Crystals that contain strontium: formation energy and minimum direct gap

For 15 crystals that contain strontium, the table gives the formation energy and minimum direct gap as calculated with PBE in VASP. The mean atomic mass follows from the formula alone and was not calculated.

| crystal | formation energy (eV/atom) | minimum direct gap (eV) | mean atomic mass (u) |
|---|---|---|---|
| SrSn2PbO6 (I4mm) | -1.7729 | 0.9 | 62.82 |
| SrTiSnPbO6 (F-43m) | -2.2532 | 2.9 | 55.74 |
| Sr2SeCl2 (Ibam) | -2.1831 | 2.8 | 65.02 |
| Sr3Nb2CdO9 (P-3m1) | -2.6620 | 3.1 | 47.00 |
| Sr2In2O5 (Ima2) | -2.1111 | 1.0 | 53.88 |
| Sr4As2O (I4/mmm) | -1.6111 | 1.2 | 73.76 |
| BaSrCaMgSi2O8 (P3m1) | -2.9811 | 4.8 | 33.82 |
| SrMgO2 (Pnma) | -2.6406 | 3.5 | 35.98 |
| Sr2ScTaO6 (P4/mmm) | -3.1466 | 1.5 | 49.71 |
| SrZr2PbO6 (P4/mmm) | -2.8687 | 3.1 | 57.33 |
| Sr2PH (P3m1) | -0.7945 | 1.7 | 51.81 |
| SrY4PbO8 (Amm2) | -3.0639 | 3.2 | 55.60 |
| Ba2SrZr3O9 (P-3m1) | -3.2864 | 3.4 | 52.00 |
| SrHfO3 (Imma) | -3.4061 | 4.1 | 62.82 |
| SrZrHfSnO6 (R3m) | -2.9172 | 3.4 | 57.20 |

A higher formation energy tends to go with a smaller minimum direct gap. SrMgO2 goes against this: its formation energy is higher than that of Sr2ScTaO6 (-2.6406 eV/atom against -3.1466 eV/atom), yet its minimum direct gap is larger (3.5 eV against 1.5 eV). BaSrCaMgSi2O8 and Ba2SrZr3O9 are another exception: BaSrCaMgSi2O8 has the higher formation energy (-2.9811 eV/atom against -3.2864 eV/atom), but its minimum direct gap is larger (4.8 eV against 3.4 eV). At -0.7945 eV/atom, the formation energy of Sr2PH is the highest in the table. At -3.4061 eV/atom, that of SrHfO3 is the lowest.